# Point defects in crystals that contain germanium, calculated maximum gap near the Fermi level and distance to the site's neighbours

The maximum gap near the Fermi level and distance to the site's neighbours of 10 point defects in crystals that contain germanium in this table come from PBE calculations in GPAW 26.7.0.

```
crystal      crystal structure                             defect  max. gap near the Fermi level (eV)  mean distance to neighbours (Å)
Ge4TeSe2S                  R3m         Cl-doped, cell of 32 atoms                               0.490                            2.829
GeSe                         –  Sb-doped, sheet, cell of 36 atoms                               0.877                            2.798
Si4Ge                       Cm         In-doped, cell of 30 atoms                               0.464                            2.559
Si13Ge3                     Cm         In-doped, cell of 32 atoms                               0.211                            2.550
Si7Ge3                     R3m         As-doped, cell of 30 atoms                               0.417                            2.474
Si5Ge3                      Cm                           16.7% Al                               0.332                            2.458
Ge2PBr                       –  Se-doped, sheet, cell of 32 atoms                               0.904                            2.451
GeSe2                        –                    12.5% Al, sheet                               0.630                            2.429
Si7Ge                    P-43m                             25% Ga                               0.397                            2.419
TiSi2GeN4O2                 P1                           16.7% Cl                               2.905                            2.299
```

The distance to the site's neighbours does not follow the maximum gap near the Fermi level in any clear way here. Averaged over the 3 crystals that contain selenium, the distance to the site's neighbours is 2.685 Å. The remaining crystals average 2.459 Å. Of all crystals here, Cl-doped Ge4TeSe2S has the largest distance to the site's neighbours and TiSi2GeN4O2 with 16.7% Cl the smallest.